The minimum direct gap and ionisation energy shown here for 10 films that contain hydrogen come from PBEsol calculations run in GPAW.

```
crystal        crystal structure    film  minimum direct gap (eV)  ionisation energy (eV)
Mg3H2Cl4(100)             I4/mmm   3.6 Å                      4.3                     7.4
Mg2OsH6(111)               Fm-3m  11.5 Å                      3.2                     5.2
K2PtH4(100)               I4/mmm  11.3 Å                      2.6                     4.9
CaHF(110)           half-Heusler   5.7 Å                      4.2                     4.6
Na2HF(110)                P4/mmm   7.0 Å                      3.9                     4.5
K2MgH2F2(001)             I4/mmm   6.6 Å                      3.8                     4.2
NaHO(010)                 P2_1/m   6.8 Å                      2.8                     4.1
Cs2HF(11-20)                R-3m   4.3 Å                      2.5                     3.1
CaH2(110)               fluorite   5.7 Å                      1.3                     3.1
CsRbH2(11-20)               R-3m   6.4 Å                      2.0                     2.9
```

At 7.4 eV, the ionisation energy of Mg3H2Cl4(100) is the highest ionisation energy here. The lowest ionisation energy is that of CsRbH2(11-20), at 2.9 eV. The ionisation energy and the minimum direct gap mostly move together, so a higher ionisation energy usually means a larger minimum direct gap.

Not every pair fits. The ionisation energy of K2PtH4(100) is higher than that of K2MgH2F2(001) (4.9 eV against 4.2 eV), and still the minimum direct gap of K2PtH4(100) is smaller (2.6 eV against 3.8 eV). A further case is Mg2OsH6(111) compared with CaHF(110). With 5.2 eV against 4.6 eV, the ionisation energy of Mg2OsH6(111) is higher, yet its minimum direct gap is smaller: 3.2 eV for Mg2OsH6(111) and 4.2 eV for CaHF(110).